**Ionisation energy, band gap and electron affinity across films with (11-20) faces**

Calculated values of the ionisation energy, band gap and electron affinity are reported here for 7 films with (11-20) faces. All calculations used PBE+D3 as implemented in VASP 6.6.1. All calculations start from geometries previously relaxed with LDA.

| crystal | crystal structure | film | ionisation energy (eV) | band gap (eV) | electron affinity (eV) |
|---|---|---|---|---|---|
| Ge3C(11-20) | P3m1 | 8.9 Å | 4.6 | 0.253 | 4.3 |
| Hg2TeS(11-20) | R3m | 8.7 Å | 5.1 | 0.706 | 4.4 |
| ZnCdO2(11-20) | R3m | 10.0 Å | 5.6 | 0.706 | 4.9 |
| Li3Sb(11-20) | P6_3/mmc | 6.8 Å | 4.2 | 0.868 | 3.3 |
| CdHgSeS(11-20) | R3m | 4.2 Å | 5.5 | 1.556 | 3.9 |
| MgHgSe2(11-20) | P3m1 | 6.4 Å | 5.7 | 1.753 | 3.9 |
| CsICl2(11-20) | R-3m | 12.0 Å | 5.7 | 2.191 | 3.5 |

Among the crystals listed, CsICl2(11-20) has the largest band gap (2.191 eV) and Ge3C(11-20) the smallest (0.253 eV). As a rule, though not without exception, the crystals with a higher ionisation energy also show a larger band gap. The tendency does not hold for Hg2TeS(11-20) compared with Li3Sb(11-20). Although the ionisation energy of Hg2TeS(11-20) is higher, 5.1 eV as opposed to 4.2 eV, its band gap of 0.706 eV is smaller than the 0.868 eV of Li3Sb(11-20).